### Calculated Poisson's ratio and formation energy for crystals that contain hafnium

The Poisson's ratio and formation energy given here for 8 crystals that contain hafnium were obtained by calculation, using PET-OMAD-S as implemented in UPET 0.3.1.

```
crystal             Poisson's ratio  formation energy (eV/atom)
HfTaCu2 (P-6m2)                0.43                        0.24
HfZn3 (Cu3Au type)             0.22                       -0.19
SrHfB4C4 (P4/m)                0.22                       -0.24
HfMoSi (Fmmm)                  0.27                       -0.56
Zr2HfTiSi8 (Amm2)              0.21                       -0.71
Hf2Ru3MoSi3 (Amm2)             0.29                       -0.79
MgHfP2 (R-3m)                  0.27                       -0.95
Zr2Hf5N7 (C2/m)                0.26                       -1.96
```

The formation energy ranges from -1.96 eV/atom for Zr2Hf5N7 to 0.24 eV/atom for HfTaCu2. In this table, the formation energy and the Poisson's ratio show no clear relation to each other.

Not every crystal here is known to be makeable. Calculations like these cannot settle that, and some of the crystals exist only on paper.